# Maximum shift of a host atom and defect formation energy for a set of oxygen interstitials in crystals that contain oxygen

In SevenNet, we ran SevenNet-0 calculations on 10 oxygen interstitials in crystals that contain oxygen. The table holds the resulting maximum shift of a host atom and defect formation energy.

| crystal | crystal structure | defect | max. shift of a host atom (Å) | defect formation energy (eV) |
|---|---|---|---|---|
| In2CdO4 | Imma | O interstitial, cell of 29 atoms | 0.716 | 1.55 |
| RuO2 | P4_2/mnm | O interstitial, cell of 25 atoms | 0.721 | 1.80 |
| Al2O3 | R-3c | O interstitial, cell of 41 atoms | 0.726 | 3.16 |
| LiTaO3 | R3c | O interstitial, cell of 41 atoms | 0.776 | 1.74 |
| Li2Si2O5 | Ccc2 | O interstitial, cell of 37 atoms | 0.684 | 1.84 |
| Sr2CuAsO6 | Fm-3m | O interstitial, cell of 41 atoms | 0.337 | 3.36 |
| IrO2 | P4_2/mnm | O interstitial, cell of 25 atoms | 0.693 | 3.32 |
| Li4TiO4 | Cmcm | O interstitial, cell of 37 atoms | 0.732 | 0.77 |
| TaAlN2O | Cc | O interstitial, cell of 41 atoms | 0.336 | 0.13 |
| Si3GeO8 | C2 | O interstitial, cell of 25 atoms | 0.643 | 2.01 |

With 3.36 eV, the defect formation energy of the O interstitial in Sr2CuAsO6 is the highest in this table. The defect formation energy of the O interstitial in TaAlN2O, 0.13 eV, is the lowest. If you sort the crystals by maximum shift of a host atom, the defect formation energy column shows no clear pattern. A close maximum shift of a host atom does not mean a close defect formation energy. For the O interstitial in Li2Si2O5, the maximum shift of a host atom is 0.684 Å and the defect formation energy 1.84 eV, for the O interstitial in IrO2 the maximum shift of a host atom is 0.693 Å and the defect formation energy 3.32 eV.